# Computed band gap and mean nearest-neighbour distance of single layers

For 9 single layers, band gap and mean nearest-neighbour distance were computed with PBE, using VASP 6.6.1, and are collected below.

| crystal | band gap (eV) | mean nearest-neighbour distance (Å) |
|---|---|---|
| CaI2 | 3.918 | 3.1629 |
| TaNbTe2Se2 | 0.000 | 2.6767 |
| In4TeSe2S | 1.352 | 2.6612 |
| Ge2NCl | 0.666 | 2.1316 |
| HfNbMoS6 | 0.000 | 2.4651 |
| CrNiBr6 | 0.000 | 2.4758 |
| Ge2BrN | 0.728 | 2.1591 |
| Sb3AsN4 | 1.681 | 2.0095 |
| AlSbTe2Se | 0.602 | 2.8441 |

Across these crystals, mean nearest-neighbour distance and band gap do not follow each other in any evident way.